## A look at effective electron mass, lattice parameter c and density in crystals of space group P-6

Here are 9 crystals of space group P-6 with their effective electron mass, lattice parameter c and density. Every value comes from an LDA calculation run in VASP.

```
crystal     electron mass (mₑ)  c (Å)  density (g/cm³)
LaYH6O6                   0.55  3.590            4.480
Ta3Al3N8                  0.82  3.253            6.382
LiY3TeSeS3                0.53  4.213            3.085
Hf3Si3N8                  0.46  3.121            6.607
Nb3Ga3N8                  0.87  3.267            5.059
Al3P3N8                   0.48  2.850            3.203
Nb3Al3N8                  0.83  3.250            4.107
Si3Ge3N8                  0.38  2.978            4.394
Zr3Si3N8                  0.49  3.127            4.202
```

There is a clear tendency here for a larger lattice parameter c to come with a larger effective electron mass. LiY3TeSeS3 and Nb3Al3N8 go against this trend. LiY3TeSeS3 has the larger lattice parameter c (4.213 Å against 3.250 Å), yet its effective electron mass is smaller, at 0.53 mₑ against 0.83 mₑ.